### Crystals that contain aluminium, calculated net spin moment per atom, mean nearest-neighbour distance and density

The following table contains calculated values of the net spin moment per atom, mean nearest-neighbour distance and density for 9 crystals that contain aluminium. The calculations were carried out in VASP 6.6.1 with PBEsol.

| crystal | net moment per atom (μB) | mean nearest-neighbour distance (Å) | density (g/cm³) |
|---|---|---|---|
| La3Al2RuO9 (Cmmm) | 0.0 | 2.03 | 7.1 |
| YTiAl2O6 (R3) | 0.1 | 1.95 | 4.7 |
| AlCo3Cu (P2/m) | 0.7 | 2.42 | 8.0 |
| CrAlCo2 (Heusler) | 0.8 | 2.44 | 7.3 |
| Mn4AlGaC2 (P-6m2) | 0.8 | 2.10 | 6.6 |
| Al3Fe4 (I4/mmm) | 1.1 | 2.46 | 5.9 |
| AlCo4 (R-3m) | 1.1 | 2.43 | 8.0 |
| AlGaFe2Co4 (P4/mmm) | 1.2 | 2.44 | 8.3 |
| EuAl3Ga (I-4m2) | 1.4 | 2.71 | 5.0 |

As a rule, the crystals with the larger net spin moment per atom are also those with the larger mean nearest-neighbour distance. This does not hold for AlCo4 and CrAlCo2. The net spin moment per atom of AlCo4 is larger (1.1 μB against 0.8 μB), but its mean nearest-neighbour distance is smaller (2.43 Å against 2.44 Å). Of the crystals listed, EuAl3Ga has the largest net spin moment per atom, at 1.4 μB, and La3Al2RuO9 the smallest, at 0.0 μB. Averaged over the 3 crystals that contain gallium, the net spin moment per atom is 1.1 μB, and averaged over the others, 0.6 μB.